### Crystals of space group Pmm2 that contain tungsten, with computed Debye temperature, longitudinal speed of sound, lattice parameter c and Young's modulus

Listed below are the Debye temperature, longitudinal speed of sound, lattice parameter c and Young's modulus of 15 crystals of space group Pmm2 that contain tungsten. None of the values is taken from experiment: each was calculated with SevenNet-l3i5, with SevenNet used for the runs.

```
crystal	elastic Debye temperature (K)	longitudinal speed of sound (km/s)	c (Å)	Young's modulus (GPa)
TaWCN	464.07	5.74	5.02	372.57
VWN2	464.28	6.64	4.89	268.27
WMoN2	404.09	6.07	4.99	234.18
Ti2NbCo8W	393.94	5.62	6.71	188.93
TaWMo2As2P2	350.64	5.10	5.74	185.12
AgIrW2	253.70	4.55	4.99	174.67
Ti2TaWSi4	381.26	5.48	5.13	165.41
Ti2VWSi4	426.26	6.30	5.01	163.90
HfTi2WSi4	383.64	5.44	5.20	163.78
Ti2WMoSi4	402.09	6.03	5.13	159.61
PtIrW2	224.51	4.40	4.92	157.79
TiTaW2Si4	315.97	4.85	5.12	143.48
TaWMo2As4	291.49	4.36	5.92	140.21
HfTiW2Si4	302.81	4.68	5.23	129.10
ZrTiW2Si4	317.28	4.88	5.24	123.58
```

The Young's modulus ranges from 123.58 GPa for ZrTiW2Si4 to 372.57 GPa for TaWCN. On the whole, a higher Debye temperature is accompanied by a higher Young's modulus, though some exceptions occur. If Ti2WMoSi4 is compared with TaWMo2As2P2, the tendency is seen to be reversed. The Debye temperature of Ti2WMoSi4 (402.09 K) is higher than that of TaWMo2As2P2 (350.64 K), whereas its Young's modulus (159.61 GPa) is lower than that of TaWMo2As2P2 (185.12 GPa).